**Results for point defects in crystals that contain palladium: maximum shift of a host atom and outward shift of the neighbours**

Below are 8 point defects in crystals that contain palladium with their maximum shift of a host atom and outward shift of the neighbours. The values come from calculations with MEAM, run in LAMMPS 22 Jul 2025.

```
crystal  crystal structure                                                                             defect  max. shift of a host atom (Å)  mean outward shift of neighbours (Å)
Y3Pd4                  R-3                                                 Pd-on-Y antisite, cell of 28 atoms                           0.34                                 -0.12
Al3Pd5                Pbam                               Pd vacancy (next to 5 Al and 7 Pd), cell of 31 atoms                           0.12                                 -0.03
FePd3           Cu3Au type                                                       Pd vacancy, cell of 31 atoms                           0.10                                 -0.03
Cu3Pd               P4/mmm  Cu vacancy (site 1 of 2), −2% biaxial strain in the (001) plane, cell of 31 atoms                           0.08                                 -0.03
Ni3Pd2              I4/mmm                               Ni vacancy (next to 4 Ni and 8 Pd), cell of 24 atoms                           0.05                                  0.00
Ni2Pd                P-3m1                                                       Ni vacancy, cell of 26 atoms                           0.04                                  0.01
NiPd               WC type                                                       Pd vacancy, cell of 35 atoms                           0.04                                 -0.01
Pd                     fcc                                                       Pd vacancy, cell of 26 atoms                           0.02                                 -0.02
```

The outward shift of the neighbours and the maximum shift of a host atom tend to run opposite. A larger outward shift of the neighbours usually comes with a smaller maximum shift of a host atom. Not every pair fits. For the Ni vacancy in Ni3Pd2 the outward shift of the neighbours is 0.00 Å, for the Pd vacancy in Pd it is -0.02 Å, so the Ni vacancy in Ni3Pd2 has the larger outward shift of the neighbours. Its maximum shift of a host atom, 0.05 Å, is still larger than that of the Pd vacancy in Pd, 0.02 Å. The outward shift of the neighbours ranges from -0.12 Å for the Pd-on-Y antisite in Y3Pd4 to 0.01 Å for the Ni vacancy in Ni2Pd. The mean outward shift of the neighbours is 0.00 Å for the 3 crystals that contain nickel and -0.05 Å for the rest.